## A comparison of point defects in crystals that contain indium by maximum gap near the Fermi level and defect formation energy

I used VASP 6.6.1 with PBE to calculate the maximum gap near the Fermi level and defect formation energy for 12 point defects in crystals that contain indium. The table gives the values I obtained.

| crystal | crystal structure | defect | max. gap near the Fermi level (eV) | defect formation energy (eV) |
|---|---|---|---|---|
| Al2GaInO6 | R3 | H interstitial, cell of 41 atoms | 2.863 | 2.344 |
| Al2InP3 | Pmm2 | P vacancy (site 3 of 4), cell of 23 atoms | 0.515 | 3.465 |
| AlIn3O6 | R3 | O interstitial, cell of 41 atoms | 1.211 | 2.070 |
| Sc3In2N5 | R-3m | N vacancy (site 3 of 3), cell of 29 atoms | 0.515 | 3.848 |
| Al3Ga2In3N8 | P3m1 | Ga-on-In antisite (site 1 of 3), cell of 48 atoms | 0.469 | -1.580 |
| AlIn3P4 | P-43m | Li interstitial, cell of 33 atoms | 1.079 | 0.306 |
| Ga2In3As2P3 | Cm | As-on-In antisite (next to 1 As and 3 P), cell of 30 atoms | 0.484 | 1.674 |
| Al2InN3 | Cm | In vacancy (site 1 of 2), cell of 35 atoms | 1.050 | 5.446 |
| AlGaIn2O6 | R3 | O vacancy (site 1 of 2), cell of 39 atoms | 1.403 | 4.343 |
| AlInCu2Se4 | I-4 | In vacancy, cell of 31 atoms | 0.405 | 2.295 |
| InAlN2 | R3m | N vacancy (next to 1 Al), cell of 27 atoms | 1.845 | 1.564 |
| In4AsPO10 | P1 | O vacancy (site 5 of 10), cell of 31 atoms | 1.547 | 2.270 |

I could not find any clear relation between the defect formation energy and the maximum gap near the Fermi level in this table. The maximum gap near the Fermi level ranges from 0.405 eV for the In vacancy in AlInCu2Se4 to 2.863 eV for the H interstitial in Al2GaInO6.

Here the defects carry no charge, and their energies assume that atoms are exchanged with the pure elements.